## Crystals that contain mercury: Poisson's ratio, bulk modulus and mean nearest-neighbour distance

The table lists the Poisson's ratio, bulk modulus and mean nearest-neighbour distance of 6 crystals that contain mercury. All values were calculated with PBE+D3(BJ) in SIESTA.

```
crystal               Poisson's ratio  bulk modulus (GPa)  mean nearest-neighbour distance (Å)
ZnCdHgS3 (P3m1)                 0.367                  62                                 2.45
ZnIn4HgS8 (F-43m)               0.381                  72                                 2.51
Zn3Hg3Te2Se3S (P31m)            0.368                  56                                 2.52
ZnHgTeSe (P3m1)                 0.381                  53                                 2.57
ZnCdHgSe3 (P3m1)                0.380                  53                                 2.58
HgCdTe2 (P-4m2)                 0.386                  50                                 2.81
```

The Poisson's ratio of HgCdTe2 is the highest in this set, at 0.386. At the other end, ZnCdHgS3 has a Poisson's ratio of 0.367. There is a tendency for mean nearest-neighbour distance and Poisson's ratio to move in the same direction. Crystals with a larger mean nearest-neighbour distance mostly show a higher Poisson's ratio. ZnCdHgSe3 and ZnIn4HgS8 run against this trend. ZnCdHgSe3 has the larger mean nearest-neighbour distance (2.58 Å against 2.51 Å). Yet its Poisson's ratio is lower, at 0.380 against 0.381. 3 crystals in the table contain sulfur. Their mean Poisson's ratio is 0.372. The remaining crystals average 0.382.